Formation energy, volume per atom and density of crystals that contain gold

Using the unnamed code at the r2SCAN level, the formation energy, volume per atom and density were computed for 11 crystals that contain gold, and the table below reports them.

| crystal | formation energy (eV/atom) | volume per atom (Å³) | density (g/cm³) |
|---|---|---|---|
| AuPt7 (Fm-3m) | 0.027 | 15.53 | 20.89 |
| InAu6Bi5 (R32) | -0.055 | 25.17 | 12.87 |
| In2AuSn2 (C222) | -0.081 | 25.05 | 8.80 |
| AgAu5Sn6 (P-3m1) | -0.105 | 23.00 | 10.86 |
| ZnAu2GeTe4 (I-4) | -0.156 | 29.90 | 7.24 |
| AuBiS2 (P-6m2) | -0.210 | 27.89 | 7.00 |
| Hf3Au4 (R-3) | -0.487 | 19.12 | 16.42 |
| LuAuGe (P6_3mc) | -0.831 | 19.93 | 12.34 |
| La3Au4 (R-3) | -0.908 | 25.73 | 11.10 |
| Y3Au4 (R-3) | -0.951 | 22.34 | 11.20 |
| Cs2AuSbI6 (P4/mmm) | -0.989 | 43.44 | 5.15 |

In general, a larger volume per atom goes along with a lower density in these crystals, with some exceptions. The tendency does not hold for InAu6Bi5 and AgAu5Sn6. Here the crystal with the larger volume per atom is InAu6Bi5 (25.17 Å³ against 23.00 Å³), but the density of InAu6Bi5 (12.87 g/cm³) is higher than that of AgAu5Sn6 (10.86 g/cm³). The atoms of InAu6Bi5 take up more room than those of AgAu5Sn6, yet InAu6Bi5 is denser. The reason lies in their mass, since the mean atomic mass is 195.1 u for InAu6Bi5 and only 150.4 u for AgAu5Sn6, and density follows from mass divided by volume per atom. Looking at the volume per atom column, Cs2AuSbI6 stands at the top with 43.44 Å³, whereas AuPt7, at 15.53 Å³, has the smallest volume per atom of the table.